Listed here are Young's modulus, elastic constant C11 and minimum direct gap for 10 crystals that contain nitrogen. They were obtained from calculations with GPAW at the PBE level.

```
crystal	structure	Young's modulus (GPa)	C11 (GPa)	minimum direct gap (eV)
ZrSi5N8	R-3m	426.1	526.87	1.57
Si3N4	Fd-3m	575.1	512.45	3.36
Sc2AlN3	P-3m1	361.1	431.54	1.87
Si3N4	I-43d	366.8	368.51	4.18
YN	rock salt	291.9	317.01	0.62
Zr2SN2	P6_3/mmc	189.4	264.83	1.64
ScInN2	R3m	125.2	219.74	1.30
Mg2SiSnN4	I-4	196.4	218.82	2.33
ScInN2	P3m1	129.4	214.39	1.40
AlCuNCl	P3m1	106.5	205.83	1.97
```

Crystals with a higher Young's modulus tend to have a higher elastic constant C11 as well, though not in every case. The tendency does not hold for Si3N4 (Fd-3m) compared with ZrSi5N8. With a higher Young's modulus (575.1 GPa, against 426.1 GPa for ZrSi5N8), Si3N4 (Fd-3m) has a lower elastic constant C11, 512.45 GPa against 526.87 GPa. The mean Young's modulus is 391.1 GPa over the 4 crystals that contain silicon and 200.6 GPa over all other entries. Si3N4 (Fd-3m) has the highest Young's modulus in this set (575.1 GPa). The lowest value is that of AlCuNCl (106.5 GPa).